Results for crystals that contain aluminium: elastic constant C13, maximum zone-centre phonon frequency without LO shift, volume per atom and density

Listed below are the calculated elastic constant C13, maximum zone-centre phonon frequency without LO shift, volume per atom and density of 9 crystals that contain aluminium. All values come from PET-MAD-S 1.6+D3(BJ) calculations carried out in UPET.

| crystal | C13 (GPa) | max. phonon at Γ, no LO shift (cm⁻¹) | volume per atom (Å³) | density (g/cm³) |
|---|---|---|---|---|
| AlGa4N5 (R3m) | 83.11 | 793.8 | 11.1 | 5.63 |
| AlGa4P5 (R3m) | 38.35 | 463.5 | 20.0 | 3.83 |
| GaAlP2 (P3m1) | 36.84 | 442.4 | 20.1 | 3.27 |
| Al7GaP8 (R3m) | 40.09 | 487.9 | 20.2 | 2.60 |
| AlGa4As5 (R3m) | 31.34 | 381.0 | 22.5 | 5.03 |
| Al3Ga2As5 (R3m) | 33.46 | 391.9 | 22.5 | 4.39 |
| Al2InAsP2 (P3m1) | 37.03 | 438.1 | 22.7 | 3.73 |
| AlGaSbAs (R3m) | 30.96 | 333.8 | 25.4 | 4.79 |
| AlGa4Sb5 (R3m) | 27.09 | 325.7 | 28.5 | 5.32 |

Of all crystals listed, AlGa4N5 has the highest elastic constant C13 (83.11 GPa), while AlGa4Sb5 has the lowest (27.09 GPa). The elastic constant C13 broadly follows the maximum zone-centre phonon frequency without LO shift: where the maximum zone-centre phonon frequency without LO shift is higher, the elastic constant C13 is mostly higher too. One exception concerns GaAlP2 and Al2InAsP2. The maximum zone-centre phonon frequency without LO shift is higher for GaAlP2 (442.4 cm⁻¹) than for Al2InAsP2 (438.1 cm⁻¹), while the elastic constant C13 of GaAlP2, at 36.84 GPa, is lower than that of Al2InAsP2, at 37.03 GPa.